For 9 point defects in crystals that contain niobium, the density of states near the Fermi level and defect formation energy given here were calculated with r2SCAN, using VASP.

```
crystal,crystal structure,defect,DOS within 0.4 eV of the Fermi level (states/eV per atom),defect formation energy (eV)
Hf5NbC6,P-3m1,"Hf vacancy (site 3 of 3), cell of 47 atoms",0.194,8.522
HfTaNbC3,P3m1,"C vacancy (next to 3 Hf and 3 Ta), cell of 23 atoms",0.298,1.500
NbH2,fluorite,"H vacancy, cell of 47 atoms",0.334,-0.101
TaNbC2,R-3m,"C vacancy (next to 6 Nb), cell of 31 atoms",0.339,0.470
TaNbP2,Cm,"Ta vacancy (site 1 of 3), cell of 35 atoms",0.352,4.552
NbAlWC,P6_3mc,"Al-on-W antisite, cell of 32 atoms",0.403,0.617
Nb10Si6C,P-31m,"Nb interstitial, cell of 35 atoms",0.457,5.191
TaNb3Se8,P2/m,"Se vacancy (site 3 of 4), cell of 23 atoms",0.592,2.893
Ta7Nb9,Pm-3m,"Ta vacancy (site 2 of 3), cell of 31 atoms",1.159,2.379
```

The defect formation energy does not follow the density of states near the Fermi level in any clear way here. At 8.522 eV, the defect formation energy of the Hf vacancy in Hf5NbC6 is the highest listed here. The lowest value, -0.101 eV, is that of the H vacancy in NbH2. Each defect is taken as neutral, and its energy is computed for atoms exchanged with the pure elements.